# Films that contain oxygen and their calculated band gap and electron affinity

We computed the band gap and electron affinity of 9 films that contain oxygen with vdW-DF-cx in SIESTA 5.4.2. The values are listed below. The geometries entering these calculations come from a prior relaxation with PBE.

```
crystal         crystal structure    film  band gap (eV)  electron affinity (eV)
TaAlN2O(010)                   Cc   9.2 Å          1.400                     3.6
InCuO2(11-20)                R-3m   5.0 Å          0.311                     4.4
GeSnO4(100)                  Cmmm   9.8 Å          0.461                     7.2
Si2N2O(010)                Cmc2_1   5.5 Å          2.522                     3.9
Ta2O5(010)                   Cmmm  13.1 Å          0.817                     4.7
Y2Si2O7(110)                 C2/m   5.4 Å          3.776                     2.2
ScAl2InO6(001)             P2_1/c   5.1 Å          2.155                     4.4
HfO2(100)                P4_2/nmc  14.4 Å          3.856                     2.0
MgZn4CdO6(010)                 Cm  15.1 Å          1.234                     5.1
```

At the two ends of the range in electron affinity are GeSnO4(100), with 7.2 eV, and HfO2(100), with 2.0 eV. Looking down the table, one sees that the electron affinity mostly runs opposite to the band gap: crystals with a larger band gap usually have a smaller electron affinity. A comparison of MgZn4CdO6(010) with InCuO2(11-20) runs against this tendency: MgZn4CdO6(010) has a larger band gap (1.234 eV against 0.311 eV), and yet its electron affinity, 5.1 eV, is larger than the 4.4 eV of InCuO2(11-20).